### Crystals that contain aluminium: density of states near the Fermi level and Fermi velocity

Here are 9 crystals that contain aluminium with their density of states near the Fermi level and Fermi velocity. These values come from PBEsol calculations run in GPAW 26.7.0. Only the mean atomic mass is not a result of the calculations, since it is just the formula weight divided by the number of atoms.

\begin{tabular}{lrrrr}
\hline
crystal & structure & DOS within 0.2 eV of the Fermi level (states/eV per atom) & mean atomic mass (u) & mean Fermi velocity (×10⁵ m/s) \\
\hline
HfAlPd & half-Heusler & 1.79 & 104 & 1.51 \\
TaAlAgRu & I-4m2 & 0.93 & 104 & 3.20 \\
AlFe2Co & P4/mmm & 0.93 & 49 & 2.42 \\
TiAlRu2 & Heusler & 0.88 & 69 & 3.37 \\
AlWN2 & P3m1 & 0.67 & 60 & 2.46 \\
Al2SbCl & R-3m & 0.56 & 53 & 5.01 \\
Al2Pd & antifluorite & 0.38 & 53 & 10.57 \\
AlCuIN & R3m & 0.36 & 58 & 4.09 \\
LiAlAgAu & F-43m & 0.26 & 85 & 12.13 \\
\hline
\end{tabular}

The density of states near the Fermi level ranges from 0.26 states/eV per atom for LiAlAgAu up to 1.79 states/eV per atom for HfAlPd. As a rough rule, crystals with a higher density of states near the Fermi level here tend to have a lower Fermi velocity, though not in every case. For TaAlAgRu and AlWN2, the density of states near the Fermi level is 0.93 states/eV per atom and 0.67 states/eV per atom, and the Fermi velocity is 3.20 ×10⁵ m/s and 2.46 ×10⁵ m/s. Here the crystal with the higher density of states near the Fermi level has the higher Fermi velocity, against the tendency.